I ran AM05 calculations in VASP for 10 elemental crystals, and the table gives the product of resistivity and mean free path and mean nearest-neighbour distance that came out of them.

| crystal | structure | resistivity × mean free path (×10⁻¹⁶ Ω m²) | mean nearest-neighbour distance (Å) |
|---|---|---|---|
| Ru | hcp | 4.570 | 2.6244 |
| Ti | bcc | 4.575 | 2.7805 |
| Ta | bcc | 4.128 | 2.8396 |
| Li | fcc | 9.533 | 3.0869 |
| Hf | hcp | 13.582 | 3.0912 |
| Zr | hcp | 12.618 | 3.1547 |
| Na | bcc | 14.226 | 3.6431 |
| Sr | bcc | 32.836 | 4.0873 |
| Sr | hcp | 29.528 | 4.2114 |
| Rb | bcc | 25.834 | 4.9107 |

Crystals with a larger mean nearest-neighbour distance mostly have a larger product of resistivity and mean free path as well. Compare Rb with Sr (bcc). Although Rb has the larger mean nearest-neighbour distance, 4.9107 Å against 4.0873 Å, its product of resistivity and mean free path of 25.834 ×10⁻¹⁶ Ω m² is smaller than that of Sr (bcc), 32.836 ×10⁻¹⁶ Ω m². The largest mean nearest-neighbour distance in the table belongs to Rb, at 4.9107 Å, and the smallest to Ru, at 2.6244 Å.